# Calculated mean nearest-neighbour distance, Young's modulus, band gap and transverse speed of sound for crystals of three elements

This entry records mean nearest-neighbour distance, Young's modulus, band gap and transverse speed of sound of 9 crystals of three elements. The values were calculated with AM05, using SIESTA.

\begin{tabular}{lrrrr}
\hline
crystal & mean nearest-neighbour distance (Å) & Young's modulus (GPa) & band gap (eV) & transverse speed of sound (km/s) \\
\hline
Cs2PtF6 (Fm-3m) & 2.2327 & 17.7 & 2.740 & 1.147 \\
BaSnO3 (R-3) & 2.2051 & 98.0 & 2.644 & 2.454 \\
ZnIn2O4 (spinel) & 2.0795 & 153.6 & 1.255 & 2.970 \\
Cs3KAu4 (Im-3m) & 3.6007 & 20.2 & 0.266 & 1.084 \\
TiSF2 (P4/mmm) & 2.0398 & 131.0 & 0.153 & 4.290 \\
CsK3Au4 (Im-3m) & 3.4508 & 22.0 & 0.000 & 1.134 \\
Ta3MoC4 (Pm-3m) & 2.2055 & 560.7 & 0.000 & 4.136 \\
Cs2CrF6 (Fm-3m) & 2.1338 & 12.5 & 0.000 & 1.071 \\
Ba3GeO (Pm-3m) & 2.8974 & 66.0 & 0.000 & 2.226 \\
\hline
\end{tabular}

A tendency showed between transverse speed of sound and Young's modulus: the two mostly rose together. The comparison of Cs2PtF6 with Cs3KAu4 ran the other way. With 1.147 km/s against 1.084 km/s, Cs2PtF6 had the higher transverse speed of sound, yet its Young's modulus of 17.7 GPa was lower than the 20.2 GPa of Cs3KAu4.